# Layer spacing, mean nearest-neighbour distance and density of states near the Fermi level in sheets that contain yttrium from calculations

For 8 sheets that contain yttrium, the layer spacing, mean nearest-neighbour distance and density of states near the Fermi level were calculated with PBE+D3(BJ). The calculations were done in GPAW 26.7.0. The table shows the results.

```
crystal                  form  layer spacing (Å)  mean nearest-neighbour distance (Å)  DOS within 0.2 eV of the Fermi level (states/eV per atom)
YScCl2               2 layers             9.1833                                2.595                                                        1.1
YInCl2   parallel, Cl over Cl             9.5467                                2.744                                                        1.0
YMoSe3               2 layers             9.5214                                2.548                                                        0.5
LaYC2I2              2 layers            10.5818                                2.302                                                        0.3
YCI                  2 layers            10.3760                                2.245                                                        0.3
Y2C2IBr              2 layers            10.1055                                2.208                                                        0.3
YCBr                 2 layers             9.8339                                2.173                                                        0.3
LaYTe6               2 layers            12.8377                                3.125                                                        0.2
```

The layer spacing and the density of states near the Fermi level seem to move in opposite directions. There may be exceptions to this. The trend does not hold for YInCl2 and YMoSe3. YInCl2 has a layer spacing of 9.5467 Å, while YMoSe3 has 9.5214 Å. However, YInCl2 has a density of states near the Fermi level of 1.0 states/eV per atom, which is higher than the 0.5 states/eV per atom of YMoSe3. Compare YInCl2 and YMoSe3. Their layer spacing is almost the same, 9.5467 Å and 9.5214 Å. Their density of states near the Fermi level is not, with 1.0 states/eV per atom for YInCl2 and 0.5 states/eV per atom for YMoSe3. The table spans values of the layer spacing from 9.1833 Å to 12.8377 Å. The top value is found for LaYTe6. The bottom value is found for YScCl2.